**Table of calculated mean nearest-neighbour distance and band gap for crystals that contain fluorine**

The table below lists the mean nearest-neighbour distance and band gap of 7 crystals that contain fluorine, calculated with PBE in SIESTA.

| crystal | mean nearest-neighbour distance (Å) | band gap (eV) |
|---|---|---|
| AlCuF4 (Cmmm) | 1.8939 | 0.71 |
| LiTaF3 (P6_3/mmc) | 1.9137 | 0.00 |
| AgAuF4 (I4/mcm) | 2.0847 | 0.74 |
| ScInF6 (P-3m1) | 2.1509 | 3.35 |
| Ca2BrF3 (R3m) | 2.4135 | 4.64 |
| BaSrF4 (P4/mmm) | 2.5912 | 6.48 |
| BaIF (P4/nmm) | 3.0151 | 4.30 |

At the two ends of the range in band gap are LiTaF3, with 0.00 eV, and BaSrF4, with 6.48 eV. There is a general tendency for the band gap to be larger in crystals with a larger mean nearest-neighbour distance. One departure from the trend concerns LiTaF3 and AlCuF4. With a mean nearest-neighbour distance of 1.9137 Å, LiTaF3 lies above AlCuF4 at 1.8939 Å, but its band gap, 0.00 eV, is smaller than that of AlCuF4, 0.71 eV.

Band gaps calculated with PBE are usually smaller than measured ones.